The following table holds calculated values of the distance to the site's neighbours and change in volume per atom for 9 point defects in crystals that contain germanium. The calculations were done with LDA in Quantum ESPRESSO 7.5.

| crystal | crystal structure | defect | mean distance to neighbours (Å) | change in volume (%) |
|---|---|---|---|---|
| ZrGeO4 | F222 | 25% P, +1.5% biaxial strain in the (110) plane | 2.594 | 9.7 |
| Mn2Al2GePb | P4mm | 12.5% Mo | 2.731 | 2.5 |
| W4Si5Ge3 | Amm2 | 20% Al | 2.651 | 1.2 |
| Ti4Si3Ge | Cmmm | 6.25% Sc | 2.772 | 0.7 |
| Si2GeC | Cm | 11.1% B | 1.978 | 0.6 |
| Co4SiGe3 | R3 | 25% Fe, −1% biaxial strain in the (0001) plane | 2.570 | 0.2 |
| SiGe9 | R3m | 3.7% P | 2.382 | 0.0 |
| Si4Ge7Sn | P3m1 | 25% P | 2.467 | -0.3 |
| Ge | P6_3/mmc | 25% N, −2% biaxial strain in the (0001) plane | 2.210 | -16.7 |

The change in volume per atom and the distance to the site's neighbours broadly rise together: the crystals with a larger change in volume per atom mostly have a larger distance to the site's neighbours. This does not hold for ZrGeO4 with 25% P and Ti4Si3Ge with 6.25% Sc. The change in volume per atom of ZrGeO4 with 25% P is larger (9.7 % against 0.7 %), but its distance to the site's neighbours is smaller, at 2.594 Å against 2.772 Å.

Likewise, Si2GeC with 11.1% B does not follow the tendency when set beside Si4Ge7Sn with 25% P. At 0.6 %, its change in volume per atom is larger than the -0.3 % of Si4Ge7Sn with 25% P, while its distance to the site's neighbours (1.978 Å) is smaller than that of Si4Ge7Sn with 25% P (2.467 Å). Of all crystals listed, ZrGeO4 with 25% P has the largest change in volume per atom, at 9.7 %, and Ge with 25% N the smallest, at -16.7 %.